Crystals that contain germanium: Debye temperature, bulk modulus and formation energy

None of the values below were measured. The Debye temperature, bulk modulus and formation energy of these 12 crystals that contain germanium were calculated with MACE-MPA-0+D3(BJ) in MACE 0.3.16.

| crystal | elastic Debye temperature (K) | bulk modulus (GPa) | formation energy (eV/atom) |
|---|---|---|---|
| SiGeSn2O8 (Pmmm) | 661.04 | 217.6 | -2.07 |
| TiMnIrGe (F-43m) | 387.89 | 211.7 | -0.54 |
| MgGeO3 (Pnma) | 753.81 | 197.5 | -2.30 |
| Ge2SnN4 (P2_1/m) | 410.42 | 169.8 | -0.08 |
| Sr3HfGeO7 (I4mm) | 502.83 | 140.7 | -3.05 |
| Sr2SiGeN4 (I-4) | 528.33 | 136.8 | -1.05 |
| SiGe2PbN4O2 (P1) | 350.19 | 62.9 | -0.66 |
| GeSb2O5 (Cmc2_1) | 302.19 | 58.7 | -1.63 |
| Hg2GeSnAs3P (P1) | 160.34 | 50.3 | 0.06 |
| Si4GeSnO12 (C2) | 431.90 | 40.3 | -2.55 |
| Na2GeS3 (Cmc2_1) | 250.29 | 33.5 | -0.93 |
| Ge2SnS6 (C2) | 235.23 | 27.9 | -0.37 |

Looking at formation energy alone, Hg2GeSnAs3P leads with 0.06 eV/atom, and Sr3HfGeO7 trails with -3.05 eV/atom. By and large, the higher the formation energy, the lower the Debye temperature. The tendency has exceptions, among them Ge2SnN4 and Na2GeS3. Although the formation energy of Ge2SnN4 is higher, at -0.08 eV/atom against -0.93 eV/atom, its Debye temperature is higher: 410.42 K against 250.29 K. Likewise, the formation energy of SiGeSn2O8 is higher than that of Sr3HfGeO7, -2.07 eV/atom compared with -3.05 eV/atom, and still its Debye temperature is higher: 661.04 K for SiGeSn2O8, 502.83 K for Sr3HfGeO7.